Calculations with PBEsol, run in CP2K, supplied the minimum direct gaps of the 7 crystals that contain scandium collected in the table below. These calculations started from structures already relaxed with r2SCAN. Unlike the other columns, the mean atomic mass needs no calculation of this kind, since it comes straight from the formula.

```
crystal    structure  minimum direct gap (eV)  mean atomic mass (u)
ScTaO4           P-1                    3.489                  48.3
Sc2HfGeO7         Cm                    4.544                  41.2
LaSc2AlO6         R3                    4.371                  35.2
LaScAl2O6        R32                    3.821                  33.4
Sc5Al3N8        C2/m                    0.411                  26.1
ScAlN2         P-6m2                    1.732                  25.0
ScAlN2        Pna2_1                    2.990                  25.0
```

In most cases, the crystals with the higher mean atomic mass are also the ones with the larger minimum direct gap. Not every crystal follows suit. Although ScTaO4 exceeds LaSc2AlO6 in mean atomic mass, with 48.3 u against 35.2 u, its minimum direct gap of 3.489 eV is smaller than that of LaSc2AlO6, which is 4.371 eV.